Using Quantum ESPRESSO at the PBEsol level, we calculated the work function, density of states near the Fermi level and surface energy of 8 films with (10-11) faces. The table summarizes the results.

<table>
<tr><th>crystal</th><th>crystal structure</th><th>film</th><th>work function (eV)</th><th>DOS within 0.2 eV of the Fermi level (states/eV per atom)</th><th>surface energy (J/m²)</th></tr>
<tr><td>PdIr(10-11)</td><td>R-3m</td><td>4.7 Å</td><td>5.3</td><td>1.414</td><td>2.370</td></tr>
<tr><td>Ta2NbC3(10-11)</td><td>P-62m</td><td>10.0 Å</td><td>4.8</td><td>0.384</td><td>2.423</td></tr>
<tr><td>Fe3Ni2(10-11)</td><td>R-3m</td><td>9.9 Å</td><td>4.6</td><td>1.206</td><td>2.697</td></tr>
<tr><td>AlCu4(10-11)</td><td>R-3m</td><td>6.8 Å</td><td>4.4</td><td>0.323</td><td>1.469</td></tr>
<tr><td>AlAg4(10-11)</td><td>R-3m</td><td>10.0 Å</td><td>4.3</td><td>0.294</td><td>1.068</td></tr>
<tr><td>LaAu2(10-11)</td><td>P6/mmm</td><td>13.5 Å</td><td>3.4</td><td>0.820</td><td>0.846</td></tr>
<tr><td>Y(10-11)</td><td>hcp</td><td>8.2 Å</td><td>3.2</td><td>2.210</td><td>1.087</td></tr>
<tr><td>Ca2N(10-11)</td><td>R-3m</td><td>9.1 Å</td><td>2.4</td><td>0.376</td><td>0.700</td></tr>
</table>

Crystals with a higher surface energy tend to have a larger work function as well. Fe3Ni2(10-11) departs from this trend: its surface energy of 2.697 J/m² exceeds the 2.370 J/m² of PdIr(10-11), yet its work function of 4.6 eV is smaller than the 5.3 eV of PdIr(10-11). At the extremes of surface energy lie Fe3Ni2(10-11), with 2.697 J/m², and Ca2N(10-11), with 0.700 J/m².